For 11 crystals of three elements, the Poisson's ratio, Young's modulus, Debye temperature and longitudinal speed of sound were calculated with PET-OMat-S, using UPET. The results are collected in the table that follows.

| crystal | Poisson's ratio | Young's modulus (GPa) | elastic Debye temperature (K) | longitudinal speed of sound (km/s) |
|---|---|---|---|---|
| RbBiTe2 (R-3m) | 0.25 | 35.91 | 153.2 | 2.8 |
| Cu2SnBi (P-6m2) | 0.33 | 73.68 | 211.6 | 3.5 |
| In3AsP2 (Cc) | 0.27 | 75.40 | 271.9 | 4.4 |
| AlCo2Ag3 (P2/m) | 0.36 | 89.33 | 264.4 | 4.2 |
| W2Mo4Si3 (C2) | 0.37 | 111.60 | 279.0 | 4.8 |
| ZnBeS2 (P-4m2) | 0.26 | 114.61 | 472.7 | 6.5 |
| Ir3RuSi8 (C2/m) | 0.38 | 127.42 | 322.8 | 5.5 |
| FeNi2Au (Pmma) | 0.34 | 148.98 | 308.0 | 4.4 |
| CoCuPt2 (R3m) | 0.32 | 213.45 | 318.2 | 4.5 |
| HfWO4 (Pc) | 0.30 | 219.54 | 425.5 | 5.4 |
| Mn3Fe3Ge2 (Pmmm) | 0.31 | 228.96 | 470.7 | 6.0 |

Among these crystals, Mn3Fe3Ge2 has the highest Young's modulus, at 228.96 GPa, and RbBiTe2 the lowest, at 35.91 GPa. A higher Debye temperature usually goes along with a higher Young's modulus, although the pattern is not strict. The trend fails for ZnBeS2 against CoCuPt2: ZnBeS2 leads in Debye temperature (472.7 K against 318.2 K), but its Young's modulus is lower (114.61 GPa against 213.45 GPa).